The table lists defect formation energy, maximum shift of a host atom and maximum gap near the Fermi level for 9 point defects in crystals that contain gold, calculated with PBEsol in Quantum ESPRESSO.

\begin{tabular}{lrrrrr}
\hline
crystal & crystal structure & defect & defect formation energy (eV) & max. shift of a host atom (Å) & max. gap near the Fermi level (eV) \\
\hline
YAuO2 & P6\_3/mmc & O vacancy, cell of 31 atoms & 3.8 & 0.7 & 2.29 \\
CsAuCl3 & I4/mmm & Cl vacancy (site 1 of 2), cell of 29 atoms & 1.9 & 0.5 & 0.98 \\
Au2O3 & Fdd2 & H interstitial, cell of 31 atoms & -0.6 & 0.1 & 0.72 \\
AgAuO & Cmme & Ag vacancy, cell of 23 atoms & 0.4 & 0.4 & 0.69 \\
Au2O & Pn-3m & O vacancy, cell of 23 atoms & 0.4 & 0.4 & 0.67 \\
V2CrAuO7 & C2 & O vacancy (next to 1 Au, 1 Cr and 1 V), cell of 32 atoms & 3.1 & 1.4 & 0.53 \\
RbAu & CsCl type & Au vacancy, cell of 31 atoms & -0.4 & 0.1 & 0.42 \\
CrAuS2 & R-3m & C interstitial, cell of 33 atoms & 3.4 & 1.0 & 0.35 \\
CuAuO & Cmme & Cu vacancy, cell of 23 atoms & 0.3 & 0.2 & 0.23 \\
\hline
\end{tabular}

The largest maximum gap near the Fermi level in the table belongs to the O vacancy in YAuO2 (2.29 eV), the smallest to the Cu vacancy in CuAuO (0.23 eV). From these data, no systematic connection between maximum gap near the Fermi level and defect formation energy can be stated.